We calculated the work function and surface energy of 13 films with (010) faces with PBEsol as implemented in ABINIT, and the values are collected in the table.

| crystal | crystal structure | film | work function (eV) | surface energy (J/m²) |
|---|---|---|---|---|
| PtSi(010) | Pnma | 9.0 Å | 5.053 | 1.7 |
| Ba3Al2Si2(010) | Immm | 7.5 Å | 3.159 | 0.8 |
| CeSi(010) | Pnma | 5.8 Å | 3.243 | 1.2 |
| Hf2TiC3(010) | Immm | 6.8 Å | 4.184 | 1.9 |
| TiNbMo2(010) | Imm2 | 4.4 Å | 4.430 | 2.6 |
| WMo(010) | Cmme | 4.4 Å | 4.571 | 3.2 |
| PtTeSe(010) | P2_1/m | 5.9 Å | 5.148 | 0.9 |
| TiPtSi(010) | Pnma | 5.7 Å | 4.682 | 2.5 |
| Pt3Se4S2(010) | C2/m | 16.7 Å | 5.195 | 1.2 |
| Nb2AsP(010) | Imm2 | 6.8 Å | 4.667 | 2.7 |
| PdPt5Ge3(010) | Amm2 | 11.6 Å | 5.093 | 1.6 |
| ZrSi(010) | Cmcm | 19.8 Å | 3.240 | 2.2 |
| NbWMo(010) | Fmm2 | 9.0 Å | 4.680 | 3.0 |

The work function ranged from 3.159 eV for Ba3Al2Si2(010) to 5.195 eV for Pt3Se4S2(010). Within this table, the work function could not be predicted from the surface energy. Averaged over the 5 crystals that contain platinum, the work function was 5.034 eV, whereas the average over the rest was 4.022 eV.